Here are effective electron masses for 16 crystals that contain barium. None of these are measured. They were calculated with GLLB-SC in GPAW. The atomic positions and cells were first relaxed with PBEsol. Note on the mass column: it is taken from the formula, not from the calculations. Not all of these crystals need to exist in practice. Calculations like these do not settle that, and some are only on paper.

```
crystal,mean atomic mass (u),electron mass (mₑ)
BaTi2PbO6 (Amm2),53.6,0.943
Ba3Te2Se (P3m1),124.4,0.541
BaO2 (I4/mmm),56.4,0.561
Ba2ZrTiO6 (Amm2),51.0,2.903
Ba3PbTe4 (Pm-3m),141.2,0.196
BaSnO3 (cubic perovskite),60.8,0.227
Ba2SnO4 (I4/mmm),65.3,0.463
BaTi2PbO6 (Pmc2_1),53.6,0.935
BaSrTi2O6 (I4mm),41.7,0.781
BaSrIN (R3m),91.5,0.532
BaTi2PbO6 (Pmm2),53.6,0.935
BaCaTi2O6 (P4/mmm),36.9,0.739
BaSrAsI (R3m),106.7,0.461
Ba2TiPbO6 (Fm-3m),62.6,0.426
Ba2HF3 (R3m),55.4,1.415
BaPbTe2 (P4/mmm),149.9,0.183
```

Ba2ZrTiO6 has the largest effective electron mass, at 2.903 mₑ. BaPbTe2 has the smallest, at 0.183 mₑ. As a rule, a larger effective electron mass comes with a lower mean atomic mass. The rule is not strict. The tendency does not hold for Ba3Te2Se and BaSnO3. The effective electron mass is 0.541 mₑ for Ba3Te2Se and 0.227 mₑ for BaSnO3. The mean atomic mass is 124.4 u for Ba3Te2Se and 60.8 u for BaSnO3, so higher for Ba3Te2Se. The same happens with Ba2HF3 and BaCaTi2O6. Here Ba2HF3 has a larger effective electron mass of 1.415 mₑ, while BaCaTi2O6 has 0.739 mₑ. Still, the mean atomic mass of Ba2HF3 is higher: 55.4 u, compared with 36.9 u for BaCaTi2O6. Group the crystals. 7 of them contain titanium, with a mean effective electron mass of 1.095 mₑ. The others give a mean of 0.509 mₑ.